The table lists the elastic constant C11, Young's modulus and minimum optical phonon frequency of 13 crystals that contain germanium, calculated with PET-OMat-S in UPET.

| crystal | structure | C11 (GPa) | Young's modulus (GPa) | min. optical phonon at Γ (cm⁻¹) |
|---|---|---|---|---|
| TiNiGe | half-Heusler | 237.9 | 198 | 235.1 |
| PdRuGe | half-Heusler | 238.8 | 146 | 187.7 |
| Co4SiGe3 | R3 | 277.7 | 206 | 140.8 |
| Co2NiSiGe | P3m1 | 286.7 | 181 | 134.5 |
| Si4GePbN8 | I-4 | 315.3 | 280 | 121.3 |
| Si3Ge5 | P-43m | 118.5 | 122 | 89.1 |
| Cr4AlGeC2 | P-6m2 | 295.0 | 243 | 87.2 |
| Be2GeSnAs4 | I-4 | 103.6 | 103 | 85.6 |
| W2Mo2Si7Ge | P4mm | 359.5 | 369 | 80.6 |
| ScTaPd2Ge2 | R3m | 201.4 | 114 | 73.4 |
| Si2Ge3Sn | I-4m2 | 116.7 | 95 | 61.9 |
| CrNiGe | P6_3/mmc | 306.9 | 172 | 55.3 |
| HfCo6SiGe5 | P6mm | 299.3 | 247 | -115.1 |

No clear link between elastic constant C11 and minimum optical phonon frequency is visible here. Cr4AlGeC2 and HfCo6SiGe5 have nearly the same elastic constant C11 (295.0 GPa and 299.3 GPa) but clearly different minimum optical phonon frequencies: 87.2 cm⁻¹ and -115.1 cm⁻¹. Range of the minimum optical phonon frequency: from -115.1 cm⁻¹ for HfCo6SiGe5 to 235.1 cm⁻¹ for TiNiGe.

In the table of phonon frequencies, a negative value stands for an imaginary frequency. Such a mode indicates that the structure, as given, is not stable.